Computed mean nearest-neighbour distance and density for crystals that contain lead

We calculated the mean nearest-neighbour distance and density of 9 crystals that contain lead. The method was PBEsol. The calculations ran in VASP. The mean atomic mass is not a result of the calculations. It follows from the formula.

```
crystal      structure  mean nearest-neighbour distance (Å)  density (g/cm³)  mean atomic mass (u)
BaNb2PbO6       I4/mmm                                 2.19              7.8                  62.6
K2PbO2            Immm                                 2.52              4.7                  63.5
BaSrHfPbO6        Pmmm                                 2.24              8.0                  70.7
Al3Pb       Cu3Au type                                 3.08              5.8                  72.0
Ba3Pb2O7        I4/mmm                                 2.28              7.8                  78.2
Cd2PbS3           Imm2                                 2.57              5.3                  88.0
KPb             P4/mmm                                 3.43              6.1                 123.1
Ag3Pb            Fm-3m                                 2.93             11.4                 132.7
Lu2Pd2Pb        P4/mbm                                 2.84             12.3                 154.0
```

The largest mean nearest-neighbour distance in the table belongs to KPb, at 3.43 Å. The smallest belongs to BaNb2PbO6, at 2.19 Å. As a rule, a larger mean nearest-neighbour distance goes with a higher mean atomic mass in this table. An exception is Al3Pb. Its mean nearest-neighbour distance of 3.08 Å is larger than the 2.57 Å of Cd2PbS3. Its mean atomic mass of 72.0 u is lower than the 88.0 u of Cd2PbS3.